## Density of states near the Fermi level and work function in films with (110) faces

I ran r2SCAN+SOC calculations in the unnamed code on 12 films with (110) faces to get their density of states near the Fermi level and work function. The table gives the results. I used structures relaxed with r2SCAN as input for these calculations.

| crystal | crystal structure | film | DOS within 0.2 eV of the Fermi level (states/eV per atom) | work function (eV) |
|---|---|---|---|---|
| IrRuSi2(110) | P4/mmm | 19.0 Å | 0.40 | 4.840 |
| Ta5RuW4(110) | P4/mmm | 6.8 Å | 0.94 | 4.834 |
| Ta8Au(110) | I4/mmm | 20.4 Å | 0.90 | 4.814 |
| Al3CuRu2(110) | P4/mmm | 8.6 Å | 0.45 | 4.769 |
| V8Au(110) | I4/mmm | 12.5 Å | 1.25 | 4.662 |
| Nb4WMo5(110) | P4/mmm | 6.8 Å | 1.10 | 4.624 |
| InAu3Sb2(110) | I4/mmm | 5.6 Å | 0.55 | 4.529 |
| Nb8Au(110) | I4/mmm | 6.8 Å | 1.21 | 4.519 |
| Ag8Au(110) | I4/mmm | 18.2 Å | 0.25 | 4.242 |
| ZrAg5(110) | P4/mmm | 6.2 Å | 0.48 | 4.092 |
| Sc3AuRu2(110) | P4/mmm | 9.2 Å | 0.65 | 4.026 |
| Th3LaZn2(110) | Fmm2 | 7.3 Å | 1.05 | 3.120 |

The density of states near the Fermi level and the work function appear unrelated here. IrRuSi2(110) has the largest work function in the table, 4.840 eV, and Th3LaZn2(110) the smallest, 3.120 eV.